Listed below are density of states near the Fermi level and maximum atomic spin moment of 9 point defects in crystals that contain oxygen. Every value was calculated with r2SCAN using VASP 6.6.1.

```
crystal    crystal structure                               defect  DOS within 0.4 eV of the Fermi level (states/eV per atom)  max. spin moment of an atom (μB)
Ba2TiRuO6             P4/mmm  Ru-on-Ti antisite, cell of 40 atoms                                                        0.2                               1.5
Cu3Sn4O12               Im-3                               25% Ge                                                        0.2                               0.2
CrAg2O2                P-3m1         Cr vacancy, cell of 34 atoms                                                        0.2                               2.4
SrRuO3                I4/mcm                              4.17% N                                                        0.3                               1.5
Cu4O3               I4_1/amd           Cl-doped, cell of 28 atoms                                                        0.3                               0.6
BaCoO3              P6_3/mmc          O vacancy, cell of 29 atoms                                                        0.3                               1.8
CaIrO3                  Cmcm            F-doped, cell of 30 atoms                                                        0.3                               0.6
VO2                   rutile                               25% Se                                                        0.4                               1.3
FeCO3                   R-3c                                25% B                                                        0.5                               3.9
```

Here, knowing the maximum atomic spin moment of a crystal says little about its density of states near the Fermi level. Of the crystals in the table, FeCO3 with 25% B has the largest maximum atomic spin moment, 3.9 μB, and Cu3Sn4O12 with 25% Ge the smallest maximum atomic spin moment, 0.2 μB.